# Mean nearest-neighbour distance, density of states near the Fermi level, maximum zone-centre phonon frequency without LO shift and Fermi velocity across crystals of two elements

Here is a table of 15 crystals of two elements with their mean nearest-neighbour distance, density of states near the Fermi level, maximum zone-centre phonon frequency without LO shift and Fermi velocity, all calculated with PBE in SIESTA.

```
crystal,mean nearest-neighbour distance (Å),DOS within 0.2 eV of the Fermi level (states/eV per atom),"max. phonon at Γ, no LO shift (cm⁻¹)",mean Fermi velocity (×10⁵ m/s)
Ir2Sb (antifluorite),2.634,0.348,228.10,9.345
AuPd (CsCl type),2.786,0.657,156.77,4.644
Al2Pt (antifluorite),2.587,0.398,282.89,9.972
YB2 (P6/mmm),2.173,0.320,635.71,6.114
AlP (NiAs type),2.538,0.170,430.72,5.773
SiSn (rock salt),2.840,0.546,187.97,12.792
Al2Si (CdI2 type),2.752,0.401,297.56,13.216
SiGe (NiAs type),2.657,0.352,261.15,11.734
CuPt (R-3m),2.681,0.422,241.89,7.481
TaN (NiAs type),2.223,0.172,652.97,4.025
ReW (Cmmm),2.722,0.844,199.28,6.813
ZrIr3 (Cu3Au type),2.812,0.715,206.47,5.011
AgS (zinc blende),2.487,0.980,203.21,4.426
Al2Ga (CdI2 type),2.875,0.373,257.66,13.683
RhMo (R-3m),2.756,0.944,182.27,5.798
```

The maximum zone-centre phonon frequency without LO shift and the density of states near the Fermi level broadly run in opposite directions here. A higher maximum zone-centre phonon frequency without LO shift usually means a lower density of states near the Fermi level, though not in every case. Al2Si and Ir2Sb are a case where the trend breaks. Although Al2Si has the higher maximum zone-centre phonon frequency without LO shift, at 297.56 cm⁻¹ versus 228.10 cm⁻¹, its density of states near the Fermi level is higher, at 0.401 states/eV per atom versus 0.348 states/eV per atom. Looking at the maximum zone-centre phonon frequency without LO shift, the range runs from 156.77 cm⁻¹ for AuPd up to 652.97 cm⁻¹ for TaN.